We ran PET-OMat-S in UPET 0.3.1 on 10 crystals that contain vanadium. What came out is the Young's modulus and Debye temperature you see in the table. The mean atomic mass isn't a calculated result. It follows straight from the formula. One thing to keep in mind. These calculations do not tell us whether every one of these crystals can be made. Some exist only on paper.

```
crystal             structure  Young's modulus (GPa)  elastic Debye temperature (K)  mean atomic mass (u)
Ta2Nb2VN5               P-6m2                 520.98                            674                 66.87
V3O2F4                 Pmn2_1                 124.67                            500                 28.98
VCoSi            half-Heusler                 245.93                            572                 45.99
TaVCN                    Pmm2                 465.90                            642                 64.48
Li4VInO6                   Cm                  62.14                            389                 24.13
TiVO3        cubic perovskite                 153.05                            540                 29.36
Zr3VRuMoSi3                Pm                 211.55                            454                 67.32
VWGe4                  Pmc2_1                 234.56                            423                 87.55
HfVO4                    R-3m                 290.43                            572                 48.90
Ti2NbVCr2N6              P3m1                 316.41                            694                 35.63
```

Put the Young's modulus next to the Debye temperature. Mostly, when one goes up, so does the other. The trend isn't perfect. Compare VWGe4 with V3O2F4. Young's modulus: 234.56 GPa and 124.67 GPa. Debye temperature: 423 K and 500 K. So VWGe4 has the higher Young's modulus, but its Debye temperature is lower.

Average the Young's modulus over the 3 crystals that contain nitrogen. You get 434.43 GPa. Over the rest, 188.90 GPa. Which crystal has the highest Young's modulus? That's Ta2Nb2VN5, at 520.98 GPa. The lowest belongs to Li4VInO6, at 62.14 GPa.